# Sheets that contain tin: energy above the bulk and band gap

Each row is one of 18 sheets that contain tin. The columns give the energy above the bulk and band gap. These are calculated values (rev-vdW-DF2, VASP 6.6.1).

```
crystal              form  energy above the bulk (J/m²)  band gap (eV)
SnTeS            5 layers                          0.36          0.000
MoSnO5       single layer                          0.39          2.472
CuSnO2           3 layers                          0.27          0.000
SiSnPbC          2 layers                          0.33          0.000
CdSnS2           2 layers                          0.32          0.682
Ge3SnAsS2Cl  single layer                          0.40          0.147
SnSb2Te2S2   single layer                          0.40          0.421
CdSn5O6      single layer                          0.44          1.461
GeSnPbTe4    single layer                          0.44          0.000
GeSnSe2S2    single layer                          0.31          0.362
SnAsSe3          2 layers                          0.25          0.449
PtMoSnSe6    single layer                          0.39          0.407
CdSnP2S6     single layer                          0.26          1.935
NiSnCl2O2    single layer                          0.33          0.000
V2Sn3O8          2 layers                          0.34          2.100
BaSnPCl          2 layers                          0.34          0.000
PtSn2Se5S        2 layers                          0.28          0.663
TiSnSe3S     single layer                          0.30          0.000
```

In this table, band gap and energy above the bulk show no clear relation. Split the table into two groups. The 3 crystals that contain cadmium have a mean band gap of 1.359 eV. The rest have a mean of 0.468 eV.